This table collects calculated mean nearest-neighbour distance, minimum optical phonon frequency, formation energy and maximum zone-centre phonon frequency without LO shift for 18 crystals of space group P4/mmm, obtained with SevenNet-l3i5 in SevenNet 0.13.0.

| crystal | mean nearest-neighbour distance (Å) | min. optical phonon at Γ (cm⁻¹) | formation energy (eV/atom) | max. phonon at Γ, no LO shift (cm⁻¹) |
|---|---|---|---|---|
| Y2ScAlO6 | 2.049 | -221.5 | -3.099 | 792 |
| SrTiAl2O6 | 1.970 | -370.2 | -2.604 | 984 |
| Sr3Nb2SnO9 | 2.216 | 50.1 | -2.556 | 639 |
| Li2TaNbO6 | 2.146 | -234.7 | -2.441 | 889 |
| LiNb2BiO6 | 2.177 | -172.5 | -1.973 | 709 |
| RbLaRu2O6 | 2.150 | -33.6 | -1.647 | 531 |
| TiGe3O6 | 2.030 | -278.6 | -1.505 | 785 |
| BaSrTi2Se6 | 2.733 | -85.0 | -1.387 | 241 |
| Ba3CdP2O | 2.579 | -113.0 | -1.240 | 289 |
| CaRuSeO2 | 2.256 | -155.0 | -1.144 | 522 |
| KLaNb2Se6 | 2.753 | -78.0 | -0.975 | 247 |
| HfVCN | 2.159 | -124.4 | -0.858 | 614 |
| SnPbSO2 | 2.335 | -153.8 | -0.854 | 572 |
| Ti4Co5Pt | 2.542 | 46.1 | -0.394 | 242 |
| Sr5AlIn4 | 3.494 | 31.3 | -0.354 | 143 |
| Mn2CoPt | 2.567 | 139.2 | -0.224 | 267 |
| Ga2FeAu | 2.568 | -46.4 | -0.081 | 240 |
| Ti3GeSnC3 | 2.275 | -280.5 | 0.112 | 531 |

The minimum optical phonon frequency tends to fall as the maximum zone-centre phonon frequency without LO shift rises across the table. The tendency does not hold for Sr3Nb2SnO9 and BaSrTi2Se6. Although Sr3Nb2SnO9 has a higher maximum zone-centre phonon frequency without LO shift, 639 cm⁻¹ against 241 cm⁻¹, its minimum optical phonon frequency of 50.1 cm⁻¹ is higher than the -85.0 cm⁻¹ of BaSrTi2Se6. The tendency likewise fails for LiNb2BiO6 and Ti3GeSnC3. With 709 cm⁻¹, LiNb2BiO6 exceeds Ti3GeSnC3 (531 cm⁻¹) in maximum zone-centre phonon frequency without LO shift, yet the minimum optical phonon frequency of LiNb2BiO6 (-172.5 cm⁻¹) is higher than that of Ti3GeSnC3 (-280.5 cm⁻¹). Mn2CoPt has the highest minimum optical phonon frequency in the set, 139.2 cm⁻¹, while SrTiAl2O6 has the lowest minimum optical phonon frequency, -370.2 cm⁻¹. In the table of phonon frequencies, imaginary modes are listed as negative numbers. Such modes indicate that the structure is unstable in the given form.